Minimum direct gap and in-plane Young's modulus across a set of single layers

What follows is a table of 9 single layers together with their minimum direct gap and in-plane Young's modulus. The values are not measured but calculated, using r2SCAN as implemented in VASP.

```
crystal   minimum direct gap (eV)  in-plane Young's modulus (N/m)
BiI3                         3.06                            12.1
BiOF                         4.45                           104.8
CaSnI2F2                     2.90                            54.4
BiClO                        3.89                            93.8
SbI3                         2.56                            13.6
PbPS3                        2.63                            15.0
HfTiSe4                      0.25                            71.0
PbPSe3                       1.98                            16.1
TiTeSe                       0.95                            65.4
```

Among these crystals the in-plane Young's modulus is highest for BiOF, at 104.8 N/m, and lowest for BiI3, at 12.1 N/m. No clear connection between the in-plane Young's modulus and the minimum direct gap can be made out in this table.